**Table of computed band gap, electron affinity and ionisation energy for films that contain titanium**

We report the band gap, electron affinity and ionisation energy of 6 films that contain titanium. Every value results from a calculation with LDA in SIESTA. All calculations use structures that we first relax with PBEsol.

| crystal | crystal structure | film | band gap (eV) | electron affinity (eV) | ionisation energy (eV) |
|---|---|---|---|---|---|
| TiSiC2(11-20) | R3m | 9.5 Å | 0.7 | 3.5 | 4.2 |
| HfTiO4(001) | P2_1 | 10.1 Å | 2.6 | 2.1 | 4.7 |
| TiPdSi2(010) | Pmc2_1 | 4.8 Å | 0.2 | 4.6 | 4.8 |
| BaTiAg2Se4(001) | I222 | 4.2 Å | 1.5 | 4.2 | 5.7 |
| HfTiSe4(110) | I4_1/amd | 9.3 Å | 0.7 | 5.4 | 6.1 |
| TiZnO3(0001) | R-3 | 13.8 Å | 3.1 | 3.5 | 6.6 |

The band gap ranges from 0.2 eV for TiPdSi2(010) to 3.1 eV for TiZnO3(0001). A larger band gap mostly goes with a smaller electron affinity in this set. BaTiAg2Se4(001) and TiSiC2(11-20) illustrate a departure: the band gap is 1.5 eV for BaTiAg2Se4(001) and 0.7 eV for TiSiC2(11-20), but the electron affinity of BaTiAg2Se4(001) (4.2 eV) is larger than that of TiSiC2(11-20) (3.5 eV).